# Calculated shear modulus and bulk modulus of crystals that contain sodium

We look at 14 crystals that contain sodium in this table. The columns hold the shear modulus and bulk modulus. Every value was calculated with SevenNet using SevenNet-l3i5.

<table>
<tr><th>crystal</th><th>shear modulus (GPa)</th><th>bulk modulus (GPa)</th></tr>
<tr><td>NaZr2BiO6 (C2/m)</td><td>29</td><td>40.6</td></tr>
<tr><td>Na2ZnGeO4 (C2/m)</td><td>56</td><td>109.5</td></tr>
<tr><td>NaLiTi4O8 (F-43m)</td><td>45</td><td>126.7</td></tr>
<tr><td>Na2CuO2 (I4/mmm)</td><td>23</td><td>43.0</td></tr>
<tr><td>Na3LiB4O8 (P1)</td><td>19</td><td>41.9</td></tr>
<tr><td>NaInS2 (Pna2_1)</td><td>10</td><td>31.0</td></tr>
<tr><td>KNaZn2F6 (Fm-3m)</td><td>33</td><td>72.7</td></tr>
<tr><td>NaLiY2S4 (Cm)</td><td>27</td><td>46.0</td></tr>
<tr><td>Na3CaBiSe4 (P-43m)</td><td>7</td><td>27.4</td></tr>
<tr><td>Na2ZnTe2 (P2_1/c)</td><td>7</td><td>19.6</td></tr>
<tr><td>Rb3NaO12 (I-42m)</td><td>6</td><td>15.3</td></tr>
<tr><td>Na3AsS4 (P-43m)</td><td>2</td><td>5.3</td></tr>
<tr><td>Na2LiRh3O6 (C2/m)</td><td>48</td><td>131.2</td></tr>
<tr><td>NaSr2AuO4 (P4/mmm)</td><td>39</td><td>72.2</td></tr>
</table>

- Which crystal has the highest shear modulus? It is Na2ZnGeO4, at 56 GPa. The lowest belongs to Na3AsS4, at 2 GPa.
- Now compare shear modulus and bulk modulus. Crystals with a higher shear modulus mostly have a higher bulk modulus as well. This is a tendency, not a strict rule.
- The trend does not hold for every pair. Compare NaZr2BiO6 with Na2CuO2. The shear modulus of NaZr2BiO6 is 29 GPa, that of Na2CuO2 is 23 GPa. But the bulk modulus of NaZr2BiO6 is lower, at 40.6 GPa against 43.0 GPa.
- In this table, 8 crystals contain oxygen. Their mean shear modulus is 33 GPa. The remaining crystals average 14 GPa.